**Densities of states at the Fermi level of crystals that contain bismuth**

We calculated densities of states at the Fermi level for 8 crystals that contain bismuth with PBE, using FLEUR, and put the results in the table below. Before any of this, the crystal structures were relaxed using PBEsol. The mean atomic mass follows directly from the chemical formula, so no calculation was needed for it.

```
crystal	structure	DOS at the Fermi level (states/eV per atom)	mean atomic mass (u)
Mg2TaBiN4	I-4m2	0.09	61.8
Nd2GaAu2Bi	P-6m2	7.92	160.2
SrHfBi2Sb4	P4/mmm	0.73	146.4
ScBi	rock salt	0.19	127.0
Mg2NbBiN4	I-4m2	0.15	50.8
Gd2GaAu2Bi	P-6m2	0.60	164.5
Al2BiP	R-3m	0.41	73.5
FeMoBiP	P3m1	0.95	97.9
```

The highest density of states at the Fermi level in the table belongs to Nd2GaAu2Bi, at 7.92 states/eV per atom, and the lowest to Mg2TaBiN4, at 0.09 states/eV per atom. Roughly speaking, crystals with a higher mean atomic mass tend to have a higher density of states at the Fermi level too. Gd2GaAu2Bi and FeMoBiP don't follow the trend. The mean atomic mass of Gd2GaAu2Bi is 164.5 u, that of FeMoBiP 97.9 u, yet Gd2GaAu2Bi has the lower density of states at the Fermi level: 0.60 states/eV per atom against 0.95 states/eV per atom.